# Table of elastic constant C12, formation energy and elastic constant C33 for crystals that contain nickel

We calculated elastic constant C12, formation energy and elastic constant C33 for 19 crystals that contain nickel. The method was PET-OMat-S. The program was UPET. The results are listed below. These calculations do not show whether each crystal can be made. Some of them exist only on paper.

| crystal | structure | C12 (GPa) | formation energy (eV/atom) | C33 (GPa) |
|---|---|---|---|---|
| Mn2NiAgSb2 | R3m | 68.97 | 0.016 | 129.84 |
| Al3NiAgIr | P4mm | 96.29 | −0.545 | 159.70 |
| Ni3Sb | R-3m | 99.55 | 0.384 | 160.84 |
| CoNi3N | R3m | 196.52 | 0.216 | 198.35 |
| LaNi3Sn2 | P6/mmm | 68.63 | −0.333 | 207.14 |
| NiIr3Si8 | R-3m | 128.94 | −0.459 | 218.46 |
| CoNi4Si10 | R-3m | 115.69 | −0.385 | 218.86 |
| Ga3Ni9C | P4/mmm | 109.10 | −0.231 | 221.94 |
| Nb2CoNi2Si4 | P3m1 | 123.83 | −0.211 | 222.52 |
| Al2NiCu | P4mm | 133.94 | −0.325 | 225.52 |
| Ti3NiRh2 | P-3m1 | 158.60 | −0.598 | 240.30 |
| Al2Ni7Ge2 | P-6m2 | 158.16 | −0.362 | 280.34 |
| Al2NiRh | P3m1 | 89.57 | −0.272 | 317.95 |
| TaCoNiSi2 | I-4m2 | 166.22 | −0.489 | 318.95 |
| TiNi6SiGe5 | P-6m2 | 101.29 | −0.359 | 321.11 |
| CoNi2Cu | R-3m | 124.88 | 0.013 | 337.28 |
| Al4CoNiRu2 | R-3m | 114.28 | −0.674 | 345.80 |
| Fe11Ni | P-6m2 | 76.99 | 0.056 | 363.63 |
| CoNi6Pt | R-3m | 163.14 | 0.072 | 377.20 |

The formation energy ranges from −0.674 eV/atom for Al4CoNiRu2 to 0.384 eV/atom for Ni3Sb. The elastic constant C12 does not follow the formation energy in any clear way here. The mean formation energy is −0.436 eV/atom for the 5 crystals that contain aluminium. For the remaining crystals it is −0.165 eV/atom. Al2Ni7Ge2 and TiNi6SiGe5 share almost the same formation energy: −0.362 eV/atom against −0.359 eV/atom. Their elastic constant C12 differs clearly: 158.16 GPa against 101.29 GPa.